Fermi velocity, maximum zone-centre phonon frequency without LO shift and density of states near the Fermi level for a set of crystals that contain tellurium

The Fermi velocity, maximum zone-centre phonon frequency without LO shift and density of states near the Fermi level listed here for 6 crystals that contain tellurium are calculated values. We obtained them with PBEsol in VASP.

```
crystal             mean Fermi velocity (×10⁵ m/s)  max. phonon at Γ, no LO shift (cm⁻¹)  DOS within 0.2 eV of the Fermi level (states/eV per atom)
ZnSnTe2 (Cm)                                  7.87                                 148.4                                                        0.2
GaInTe2 (P4/mmm)                              7.90                                 136.8                                                        0.4
CrAgTeSe (R3m)                                3.68                                 255.5                                                        0.4
MnPdTe2 (P-3m1)                               5.35                                 183.0                                                        0.5
NbTe2 (CdI2 type)                             4.56                                 259.6                                                        0.7
AgTe (zinc blende)                            6.01                                 147.5                                                        0.8
```

The highest maximum zone-centre phonon frequency without LO shift here is that of NbTe2, 259.6 cm⁻¹, and the lowest is that of GaInTe2, 136.8 cm⁻¹. Across the table, a higher maximum zone-centre phonon frequency without LO shift tends to go with a lower Fermi velocity. Compare ZnSnTe2 with AgTe. Although ZnSnTe2 has the higher maximum zone-centre phonon frequency without LO shift (148.4 cm⁻¹, against 147.5 cm⁻¹), its Fermi velocity of 7.87 ×10⁵ m/s is higher than the 6.01 ×10⁵ m/s of AgTe.